With PBE+rVV10L in VASP, the formation energy, maximum atomic spin moment and mean nearest-neighbour distance were calculated for 13 crystals of four elements. The results are listed in the table. No calculation gives the mean atomic mass. It is read from the formula.

| crystal | structure | formation energy (eV/atom) | max. spin moment of an atom (μB) | mean atomic mass (u) | mean nearest-neighbour distance (Å) |
|---|---|---|---|---|---|
| Ba2TiRuO6 | Fm-3m | −2.5679 | 1.358 | 52 | 2.16 |
| Ca2TiRuO6 | I4/m | −2.5536 | 1.384 | 33 | 2.05 |
| Sr2HfRuO6 | I4/m | −2.6819 | 1.399 | 55 | 2.13 |
| Ca2HfRuO6 | I4/m | −2.6398 | 1.404 | 46 | 2.09 |
| TaCoNiRu | F-43m | −0.0270 | 1.624 | 100 | 2.60 |
| TiCoNiRu | F-43m | −0.1685 | 1.808 | 67 | 2.55 |
| HfCoNiRu | F-43m | −0.1522 | 1.817 | 99 | 2.64 |
| CoNiCuRu | F-43m | 0.2764 | 1.966 | 71 | 2.51 |
| ZnCrAlFe | P4mm | 0.0359 | 2.772 | 50 | 2.56 |
| ZnCrGaFe | P4mm | 0.0808 | 2.798 | 61 | 2.57 |
| Ca2FeCuO4 | P4/mmm | −1.9555 | 2.971 | 33 | 2.07 |
| ZnCrInFe | P4mm | 0.2793 | 3.046 | 72 | 2.65 |
| ZnCrTlFe | P4mm | 0.4725 | 3.105 | 94 | 2.66 |

When the crystals are compared, a larger mean nearest-neighbour distance is usually matched by a higher mean atomic mass. One exception is ZnCrAlFe compared with Sr2HfRuO6: ZnCrAlFe has the larger mean nearest-neighbour distance of the two (2.56 Å against 2.13 Å), yet its mean atomic mass is lower (50 u against 55 u). A further exception is given by ZnCrGaFe and CoNiCuRu. The mean nearest-neighbour distance of ZnCrGaFe is larger, 2.57 Å compared with 2.51 Å. Its mean atomic mass, however, is lower: 61 u for ZnCrGaFe, 71 u for CoNiCuRu. A close pair in mean nearest-neighbour distance is formed by HfCoNiRu and ZnCrInFe, with 2.64 Å and 2.65 Å. In mean atomic mass they are clearly apart: 99 u and 72 u.